### Calculated distance to the site's neighbours and change in volume per atom of point defects in crystals that contain mercury

For 14 point defects in crystals that contain mercury, the distance to the site's neighbours and change in volume per atom were calculated with r2SCAN, using VASP. The table collects the results.

```
crystal       crystal structure                      defect  mean distance to neighbours (Å)  change in volume (%)
Hg4Pt                     Im-3m                       5% Mg                           2.6435                -0.561
Cd3Hg2Te3Se2                R3m  Al-doped, cell of 30 atoms                           2.6440                -0.491
HgS                 zinc blende  Pt-doped, cell of 32 atoms                           2.3548                -1.412
CdHg5Te6                     P1                    16.7% Bi                           3.0020                -1.560
CdHg3Te4                   Pmm2                    8.33% Ga                           2.6946                -0.124
CaHgGeSb2                 P-6m2  Sc-doped, cell of 30 atoms                           3.4867                -1.950
HgTe                zinc blende  Rh-doped, cell of 32 atoms                           2.5615                -2.040
Zn3CdHg2S6                 P3m1  Ga-doped, cell of 36 atoms                           2.3635                 1.447
Cd3HgS4                    Amm2  Ga-doped, cell of 32 atoms                           2.3151                -0.681
Ba2CuHgO4                P4/mmm  Au-doped, cell of 32 atoms                           2.0397                 3.099
Mg4HgS5                     R3m  Cl-doped, cell of 30 atoms                           2.7998                 1.858
Hg2TeSe                     R3m  Zn-doped, cell of 28 atoms                           2.5934                -1.683
Cd2Hg3Te3Se2                 Cm  Sb-doped, cell of 30 atoms                           2.7441                 0.848
Cu2HgSnSe4                I-42m                      25% Mn                           2.5355                 3.916
```

The change in volume per atom ranges from -2.040 % for Rh-doped HgTe to 3.916 % for Cu2HgSnSe4 with 25% Mn. For these crystals, the change in volume per atom and the distance to the site's neighbours appear unrelated.